This table collects 13 crystals that contain barium together with their band gap and volume per atom. The values come from calculations with r2SCAN, run in GPAW 26.7.0.

```json
[
  {"crystal": "Ba2PCl", "structure": "R-3m", "band gap (eV)": 1.43, "volume per atom (Å³)": 35.740},
  {"crystal": "Ba3PbO", "structure": "Pm-3m", "band gap (eV)": 0.00, "volume per atom (Å³)": 33.453},
  {"crystal": "BaPd2BiAs", "structure": "P4mm", "band gap (eV)": 0.00, "volume per atom (Å³)": 25.223},
  {"crystal": "BaSrSn2S6", "structure": "Imm2", "band gap (eV)": 0.24, "volume per atom (Å³)": 24.972},
  {"crystal": "BaH2", "structure": "fluorite", "band gap (eV)": 1.54, "volume per atom (Å³)": 21.222},
  {"crystal": "BaGa2H2", "structure": "P-3m1", "band gap (eV)": 0.00, "volume per atom (Å³)": 17.635},
  {"crystal": "BaCaF4", "structure": "P4/mmm", "band gap (eV)": 6.71, "volume per atom (Å³)": 16.628},
  {"crystal": "Ba2SnO4", "structure": "I4/mmm", "band gap (eV)": 3.44, "volume per atom (Å³)": 16.521},
  {"crystal": "Ba2TaInO6", "structure": "Fm-3m", "band gap (eV)": 4.79, "volume per atom (Å³)": 14.375},
  {"crystal": "BaSrHf2O6", "structure": "Fm-3m", "band gap (eV)": 4.25, "volume per atom (Å³)": 14.333},
  {"crystal": "Ba2ScNbO6", "structure": "P4/mmm", "band gap (eV)": 0.88, "volume per atom (Å³)": 14.071},
  {"crystal": "Ba2FeMoO6", "structure": "Fm-3m", "band gap (eV)": 0.00, "volume per atom (Å³)": 13.191},
  {"crystal": "BaYCu2O5", "structure": "P4/mmm", "band gap (eV)": 0.00, "volume per atom (Å³)": 12.407}
]
```

Knowing the band gap of a crystal here does not tell you much about its volume per atom. One caution: these calculations can't show whether every crystal here can be made. Some are only known on paper.